**Minimum direct gap and ionisation energy for a set of sheets that contain fluorine**

The values below are calculated, not measured. They give the minimum direct gap and ionisation energy of 8 sheets that contain fluorine, from PBE+D3(BJ) runs in GPAW.

\begin{tabular}{lrrr}
\hline
crystal & form & minimum direct gap (eV) & ionisation energy (eV) \\
\hline
CaBiS2F & single layer & 0.7 & 4.89 \\
CdF2 & single layer & 3.8 & 8.79 \\
SrIF & 2 layers & 4.5 & 6.71 \\
BiAsN2F2 & 2 layers & 2.3 & 6.03 \\
TiSnF8 & 2 layers & 3.8 & 10.54 \\
AlOF & 2 layers & 5.6 & 7.93 \\
BaSnF4 & 2 layers & 3.4 & 5.56 \\
K2Pb3C3O9F2 & single layer & 3.2 & 5.10 \\
\hline
\end{tabular}

The minimum direct gap ranges from 0.7 eV for CaBiS2F to 5.6 eV for AlOF. As a rule, the ionisation energy is higher where the minimum direct gap is larger. The rule does not always hold. Compare AlOF and TiSnF8: minimum direct gap 5.6 eV and 3.8 eV, ionisation energy 7.93 eV and 10.54 eV. Here the crystal with the larger minimum direct gap has the lower ionisation energy, against the trend.